For 12 crystals that contain oxygen I computed the effective hole mass and minimum direct gap using mBJ as implemented in VASP. The values are collected below. The geometries come from an earlier relaxation with r2SCAN.

```
crystal     structure  hole mass (mₑ)  minimum direct gap (eV)
NaCoO2           R-3m           3.617                      4.1
Ti2ZnGeO6          R3           2.781                      2.1
NbVO5              Cm           2.584                      2.7
SrAl2PbO6         R32           2.415                      0.6
ScNbO4           Cmmm           2.382                      3.1
LiNbO3           R-3c           2.286                      3.4
V2Zn3O8          Cmce           2.086                      3.4
YAl2BiO6        P-3m1           1.918                      3.8
LuYAl2O6        P-3m1           1.764                      5.8
Si3SnO8          Immm           1.528                      5.2
HfTi2Pb3O9      P-3m1           0.585                      3.0
BiVO4            Cmmm           0.242                      0.5
```

I see no clear relation between the minimum direct gap and the effective hole mass in this table. In this set the effective hole mass is smallest for BiVO4 (0.242 mₑ) and largest for NaCoO2 (3.617 mₑ).